## Calculated formation energy, minimum optical phonon frequency, maximum zone-centre phonon frequency without LO shift and mean nearest-neighbour distance of crystals that contain zirconium

For 9 crystals that contain zirconium, we calculated the formation energy, minimum optical phonon frequency, maximum zone-centre phonon frequency without LO shift and mean nearest-neighbour distance with MACE-MPA-0, using MACE, and collect the results in the following table.

```
crystal	structure	formation energy (eV/atom)	min. optical phonon at Γ (cm⁻¹)	max. phonon at Γ, no LO shift (cm⁻¹)	mean nearest-neighbour distance (Å)
ZrCo2Sn2	I4/mmm	-0.0288	-33.75	249	2.609
Zr2Co3Os	R-3m	-0.3391	80.38	269	2.635
ZrC	R3m	-0.3085	78.77	519	2.174
ZrGeO3	Amm2	-2.4342	-257.48	582	1.977
ZrTi2NbO8	P-4m2	-3.0159	-119.85	643	1.977
Zr3HfO8	P1	-3.5551	112.24	674	2.102
Mg3Zr2O7	Cmc2_1	-3.0702	-94.11	689	2.051
ZrHfGe2O6	Pmm2	-2.4318	-216.40	699	2.075
BaZrSnPbO6	Pmmm	-2.4484	-110.14	716	2.260
```

In most cases, a higher minimum optical phonon frequency goes together with a larger mean nearest-neighbour distance. Zr3HfO8 is an exception to this trend: its minimum optical phonon frequency is higher than that of ZrCo2Sn2 (112.24 cm⁻¹ against -33.75 cm⁻¹), yet its mean nearest-neighbour distance is smaller (2.102 Å against 2.609 Å). Readers new to phonon tables should keep in mind that a negative entry does not describe a real vibration. It stands for an imaginary frequency, and its presence shows that the structure is not stable in the form given.